# Point defects in crystals that contain tantalum: maximum atomic spin moment and substitution energy

The table below lists the maximum atomic spin moment and substitution energy of 10 point defects in crystals that contain tantalum, all calculated with r2SCAN in the unnamed code.

```
crystal	crystal structure	defect	max. spin moment of an atom (μB)	substitution energy (eV)
TaCo2	cubic Laves	Rh-doped, cell of 24 atoms	1.594	-0.21
Ta3Au	Pm-3n	V-doped, cell of 32 atoms	1.484	-0.17
Ta2VO6	P4_2/mnm	F-doped, cell of 36 atoms	2.236	0.75
TaAl5Rh4	P4/mmm	Co-doped, cell of 40 atoms	2.150	2.21
TaAlCo2	Heusler	Pb-doped, cell of 32 atoms	1.228	2.86
TaInO4	P2/c	Zn-doped, cell of 24 atoms	0.123	3.08
TaNO	C2/m	Ge-doped, cell of 36 atoms	0.545	6.35
LiTaO3	R3c	P-doped, cell of 40 atoms	0.426	7.83
Ca2Ta2O7	Fd-3m	P-doped, cell of 44 atoms	0.455	8.39
Ta2O5	C2/c	Cd-doped, cell of 28 atoms	1.110	12.58
```

On the whole, substitution energy goes down as maximum atomic spin moment goes up: where the maximum atomic spin moment is larger, the substitution energy tends to be lower. Compare Cd-doped Ta2O5 and Zn-doped TaInO4: Cd-doped Ta2O5 has a maximum atomic spin moment of 1.110 μB and Zn-doped TaInO4 one of 0.123 μB, so Cd-doped Ta2O5 has the larger maximum atomic spin moment. Its substitution energy is higher, though: 12.58 eV for Cd-doped Ta2O5, 3.08 eV for Zn-doped TaInO4. A further exception: F-doped Ta2VO6 has a larger maximum atomic spin moment than Rh-doped TaCo2 (2.236 μB and 1.594 μB), and still its substitution energy of 0.75 eV is higher than the -0.21 eV of Rh-doped TaCo2. Of all the crystals here, Rh-doped TaCo2 has the lowest substitution energy, -0.21 eV, and Cd-doped Ta2O5 the highest, 12.58 eV. 6 of the crystals contain oxygen. Their substitution energy averages 6.50 eV, while the others come to 1.17 eV.

These are neutral defects, and the energies assume atoms are taken from or returned to the pure elements.